# Calculated Fermi velocity, density of states near the Fermi level and lattice parameter a: crystals of the WC type

Here 7 crystals of the WC type are listed with Fermi velocity, density of states near the Fermi level and lattice parameter a. These values were calculated in CP2K 2026.2 with optB88-vdW.

```
crystal,mean Fermi velocity (×10⁵ m/s),DOS within 0.2 eV of the Fermi level (states/eV per atom),a (Å)
TiTe,1.9,0.40,3.7180
ZrTe,2.6,0.18,3.8288
CuRu,3.5,1.32,2.6542
TaC,3.6,0.83,3.0499
RuMo,5.0,0.95,2.7798
MoP,5.9,0.41,3.2588
WP,6.5,0.40,3.2567
```

The density of states near the Fermi level and the lattice parameter a tend to move in opposite directions in this table. One exception is MoP. Its density of states near the Fermi level of 0.41 states/eV per atom exceeds the 0.40 states/eV per atom of WP. Its lattice parameter a, 3.2588 Å, is nevertheless larger than the 3.2567 Å of WP. The lattice parameter a ranges from 2.6542 Å for CuRu to 3.8288 Å for ZrTe.